### Point defects in crystals that contain niobium, maximum atomic spin moment and gap between filled and empty levels

For each of 12 point defects in crystals that contain niobium, the maximum atomic spin moment and gap between filled and empty levels were calculated with HSE06, using VASP, and are entered in the table. Before these runs the structures were relaxed with a different method, PBEsol.

| crystal | crystal structure | defect | max. spin moment of an atom (μB) | gap between filled and empty levels (eV) |
|---|---|---|---|---|
| La2TaNbO8 | C2 | N-doped, cell of 24 atoms | 0.5 | 2.248 |
| Li2NbCo3O8 | P6_3mc | Ni-doped, cell of 28 atoms | 0.9 | 1.551 |
| NbPO5 | P4/nmm | O vacancy (next to 1 Nb), cell of 27 atoms | 1.3 | 1.154 |
| Y2TaNbO8 | P2 | Ta-on-Y antisite (site 2 of 2), cell of 24 atoms | 0.7 | 0.314 |
| YScNb2O8 | P2 | Nb vacancy (4-fold site), cell of 23 atoms | 0.9 | 0.265 |
| LiNbO3 | R3c | Nb vacancy, cell of 39 atoms | 0.9 | 0.177 |
| ScNbSi2O8 | I-4m2 | Nb-on-Si antisite (site 1 of 2), cell of 36 atoms | 0.4 | 0.124 |
| Li2NbSbO6 | R-3 | Li vacancy, cell of 39 atoms | 0.2 | 0.000 |
| Li2TaNbO6 | R3 | Zr-doped, cell of 40 atoms | 0.1 | 0.000 |
| ScNbSi2Te8 | Cm | Si vacancy (next to 1 Sc and 3 Te), cell of 35 atoms | 0.0 | 0.000 |
| Li16TaNbP8O | R3 | Li vacancy (site 3 of 8), cell of 26 atoms | 0.1 | 0.000 |
| LuNbSi2O8 | I-4m2 | Ga-doped, cell of 36 atoms | 0.2 | 0.000 |

The maximum atomic spin moment broadly follows the gap between filled and empty levels: a larger gap between filled and empty levels usually comes with a larger maximum atomic spin moment. The trend fails for N-doped La2TaNbO8 and the Nb vacancy in YScNb2O8. Although the gap between filled and empty levels of N-doped La2TaNbO8 is larger (2.248 eV, against 0.265 eV), its maximum atomic spin moment is smaller, at 0.5 μB against 0.9 μB.